**Volume per atom and maximum atomic spin moment of crystals that contain aluminium**

For 8 crystals that contain aluminium, the volume per atom and maximum atomic spin moment listed here come from calculations with PBEsol, carried out in GPAW.

| crystal | structure | volume per atom (Å³) | max. spin moment of an atom (μB) |
|---|---|---|---|
| Al6Co2NiPtRh2 | Imm2 | 12.645 | 0.640 |
| AlFeBi2S6 | R3 | 20.966 | 3.447 |
| VAlFeCo | F-43m | 11.440 | 0.590 |
| TiTa2AlCo8 | P3m1 | 11.961 | 0.547 |
| HfAl2Cu2SnO8 | Imm2 | 11.087 | 0.164 |
| Mn3Al5Ag2 | P4/mmm | 14.051 | 2.129 |
| Al2Ni9Ge | P-3m1 | 10.950 | 0.187 |
| TiAlCo8W2 | P3m1 | 11.668 | 0.698 |

The volume per atom spans a range from 10.950 Å³ for Al2Ni9Ge up to 20.966 Å³ for AlFeBi2S6. As a rule, crystals with a larger volume per atom here also have a larger maximum atomic spin moment, though the pattern is not without exceptions. The trend does not always hold. Al6Co2NiPtRh2 has a larger volume per atom than TiAlCo8W2 (12.645 Å³ against 11.668 Å³), yet its maximum atomic spin moment is smaller: 0.640 μB compared with 0.698 μB.